UPET was used with PET-MAD-S 1.6 to calculate the shear modulus, formation energy and density of 10 crystals of three elements. The table gives the results.

```
crystal           shear modulus (GPa)  formation energy (eV/atom)  density (g/cm³)
ZrP2S6 (Fdd2)                     4.8                     -0.8371              2.3
Ga2AsCl (Pmn2_1)                 13.0                     -0.4092              3.9
CuAsF4 (Cmmm)                    13.7                     -1.6326              4.4
Cd4HgSe5 (I-4m2)                 14.6                     -0.6624              6.0
Na2BrF (P4/mmm)                  16.3                     -2.2096              2.9
BaPtSn (P2_13)                   16.8                     -0.9624              8.2
Mg5Cd3Se8 (P222)                 17.2                     -1.2064              4.2
GaInS2 (P4/mmm)                  28.9                     -0.4958              5.1
Pd8Si7Ge (Pm)                    62.2                     -0.4907              7.8
MoAsP (Cm)                       93.4                     -0.3907              7.0
```

Crystals with a higher shear modulus mostly have a higher density as well. Mg5Cd3Se8 and Cd4HgSe5 break the tendency. With 17.2 GPa, the shear modulus of Mg5Cd3Se8 is higher than the 14.6 GPa of Cd4HgSe5. Its density, 4.2 g/cm³, is lower than the 6.0 g/cm³ of Cd4HgSe5. The tendency fails for Na2BrF and CuAsF4 too. With 16.3 GPa against 13.7 GPa, Na2BrF has the higher shear modulus. Its density, 2.9 g/cm³, is lower than the 4.4 g/cm³ found for CuAsF4. The shear modulus ranges from 4.8 GPa for ZrP2S6 to 93.4 GPa for MoAsP.